**Change in volume per atom and distance to the site's neighbours for a set of point defects in crystals that contain selenium**

This table covers 16 point defects in crystals that contain selenium. For each, it gives the change in volume per atom and distance to the site's neighbours, calculated with r2SCAN+rVV10 in the unnamed plane-wave code.

```
crystal      crystal structure                      defect  change in volume (%)  mean distance to neighbours (Å)
ThGeSe                  I4/mmm  Bi-doped, cell of 30 atoms                  1.36                           3.1009
NbWTe2Se2                P-6m2                    12.5% Sb                 −0.96                           2.9011
InSe                  P6_3/mmc                    6.25% Pb                  1.64                           2.8519
TaWSe2S2                  P3m1   I-doped, cell of 24 atoms                  0.03                           2.7588
W4Te7Se                     Cm   I-doped, cell of 24 atoms                  0.59                           2.7578
HfSe2                CdI2 type                    11.1% In                 −0.18                           2.7485
Ti4Te3Se3S2               P3m1                      25% Sb                  4.12                           2.7300
Pt3Se2S4                 P-3m1                    8.33% Bi                  3.71                           2.7182
PtSe2                CdI2 type  Hf-doped, cell of 27 atoms                  7.63                           2.6634
NaCrSe2                   R-3m                      25% Mg                  1.73                           2.6616
TiSe                 NiAs type  Hf-doped, cell of 36 atoms                  0.80                           2.6447
V2Se                    P4/nmm  Br-doped, cell of 24 atoms                  0.96                           2.6283
Cu3PSe4                 Pmn2_1  Ag-doped, cell of 32 atoms                  1.65                           2.6052
Bi2SeO2                 I4/mmm  Pd-doped, cell of 25 atoms                  3.05                           2.5318
TiSe2                CdI2 type  Mn-doped, cell of 27 atoms                 −0.10                           2.4990
CdAg2SnSeS3                 Cm  Mg-doped, cell of 32 atoms                  0.60                           2.4868
```

Distance to the site's neighbours and change in volume per atom vary without a clear pattern across the table. The largest change in volume per atom in the table belongs to Hf-doped PtSe2 (7.63 %). The smallest change in volume per atom belongs to NbWTe2Se2 with 12.5% Sb (−0.96 %). Hf-doped PtSe2 and NaCrSe2 with 25% Mg have nearly the same distance to the site's neighbours, 2.6634 Å and 2.6616 Å. Their changes in volume per atom differ clearly: 7.63 % and 1.73 %. For the 3 crystals that contain tungsten, the change in volume per atom averages −0.11 %. The remaining crystals average 2.07 %.